Crystals of the Cu3Au type, with calculated Young's modulus, lattice parameter a and elastic constant C44

The table below lists the Young's modulus, lattice parameter a and elastic constant C44 of 11 crystals of the Cu3Au type, all calculated with PET-MAD-S 1.6 in UPET 0.3.1.

```
crystal  Young's modulus (GPa)   a (Å)  C44 (GPa)
CaBi3                    16.52  4.9668         14
MgCd3                    34.86  4.3889         10
ZrIn3                    35.25  4.4741         28
Ag3Sn                    46.59  4.2354         21
BaIn3                    47.88  4.9917         23
LaPd3                   115.25  4.1980         44
LuPd3                   140.36  4.0519         60
ScPd3                   160.20  3.9739         76
AlCu3                   161.11  3.6454        109
GaPt3                   183.65  3.9093         85
ZnPt3                   184.69  3.8951         97
```

Taken as a whole, the entries with a higher Young's modulus also show a higher elastic constant C44 in most cases. One departure concerns MgCd3 and CaBi3. The Young's modulus is 34.86 GPa for MgCd3 and 16.52 GPa for CaBi3, while the elastic constant C44 is 10 GPa and 14 GPa respectively, so the elastic constant C44 of MgCd3 is lower despite the higher Young's modulus. The highest elastic constant C44 in the table belongs to AlCu3 (109 GPa), and the lowest to MgCd3 (10 GPa).